# A table of crystals that contain tantalum with density, density of states near the Fermi level and mean nearest-neighbour distance

Here are 17 crystals that contain tantalum. We calculated their density, density of states near the Fermi level and mean nearest-neighbour distance with r2SCAN, using the unnamed plane-wave code. The mean atomic mass isn't a calculated result. It follows straight from the formula.

```
crystal             density (g/cm³)  DOS within 0.2 eV of the Fermi level (states/eV per atom)  mean nearest-neighbour distance (Å)  mean atomic mass (u)
Ta8Pt (I4/mmm)                 17.2                                                       0.67                                2.833                 182.5
Ta5W4Mo (P4/mmm)               17.2                                                       0.70                                2.789                 173.6
Ta3Ag (P2/m)                   15.2                                                       0.86                                2.743                 162.7
Ta3Ag (Cu3Au type)             15.3                                                       1.12                                2.925                 162.7
TaWTe8 (P422)                   7.7                                                       0.30                                2.846                 138.6
Ta3WSi2 (Fmm2)                 13.9                                                       0.67                                2.576                 130.5
HfTaSi (Fmmm)                  12.6                                                       0.52                                2.655                 129.2
TaAg5 (C2/m)                   11.6                                                       0.41                                2.802                 120.0
TaWMo2As4 (Pmm2)               10.8                                                       0.49                                2.558                 107.0
TiTa3N2 (P3m1)                 13.1                                                       0.41                                2.152                 103.1
Ti2TaNbRu4 (Pmmm)              10.7                                                       0.69                                2.672                  96.7
LiZrTa (P6_3/mmc)               8.5                                                       1.37                                2.751                  93.0
TaSbS2 (P-6m2)                  7.3                                                       0.25                                2.544                  91.7
TaAlCu2 (P4mm)                 10.1                                                       0.37                                2.557                  83.8
Ta2NbVN4 (P3m1)                 9.4                                                       0.32                                1.936                  70.2
TaVC2 (P-3m1)                  10.0                                                       0.51                                2.174                  64.0
Zr2TaSiC4 (P3m1)                6.4                                                       0.38                                2.040                  54.9
```

Now compare the mean nearest-neighbour distance with the mean atomic mass. A larger mean nearest-neighbour distance mostly comes with a higher mean atomic mass. The trend isn't perfect. Compare LiZrTa with Ta3WSi2. Mean nearest-neighbour distance: 2.751 Å and 2.576 Å. Mean atomic mass: 93.0 u and 130.5 u. So LiZrTa has the larger mean nearest-neighbour distance, but its mean atomic mass is lower. The mean nearest-neighbour distance of Ta3Ag (P2/m) is 2.743 Å. For LiZrTa it's 2.751 Å. Almost the same. But the mean atomic mass is 162.7 u for one and 93.0 u for the other. Calculations like these do not show if all these crystals can be made. Some of them exist only on paper.